The formation energy and density of 6 crystals of space group Pa-3 have been calculated with MACE-MPA-0, using MACE 0.3.16. The results are collected in the following table.

| crystal | formation energy (eV/atom) | density (g/cm³) |
|---|---|---|
| SnO2 | −1.724 | 7.3 |
| GeO2 | −1.563 | 6.4 |
| SnS2O6 | −1.438 | 3.3 |
| PbO2 | −0.955 | 9.7 |
| IrSe2 | −0.319 | 10.4 |
| SiP2 | −0.130 | 3.2 |

For IrSe2 a density of 10.4 g/cm³ was obtained, the highest in the set, and for SiP2 one of 3.2 g/cm³, the lowest. The density does not follow the formation energy in any clear way here. The density is seen to rise at every step of the series GeO2 6.4 g/cm³, SnO2 7.3 g/cm³, PbO2 9.7 g/cm³, in which a single element is replaced by the next one down its group.